I calculated the minimum direct gap and layer spacing of 10 sheets that contain selenium with rVV10 in VASP 6.6.1 and list the results in the table below.

| crystal | form | minimum direct gap (eV) | layer spacing (Å) |
|---|---|---|---|
| Hf2SeS3 | 3 layers | 0.93 | 5.972 |
| PtSe2 | 2 layers | 0.84 | 5.326 |
| SnBiSbSe4 | 2 layers | 0.33 | 13.210 |
| SbSe2 | 4 layers | 0.76 | 4.994 |
| GeSnSe2 | 3 layers | 0.65 | 5.759 |
| GaInSe2 | 2 layers | 1.34 | 5.032 |
| WMoSe4 | 2 layers | 1.28 | 6.608 |
| AsSe2 | 2 layers | 1.23 | 5.160 |
| HfSe2 | 4 layers | 1.41 | 6.355 |
| InSbSe3 | 2 layers | 0.83 | 9.424 |

In terms of layer spacing, SnBiSbSe4 (13.210 Å) and SbSe2 (4.994 Å) mark the two ends of the set. No consistent trend links the minimum direct gap to the layer spacing among these crystals.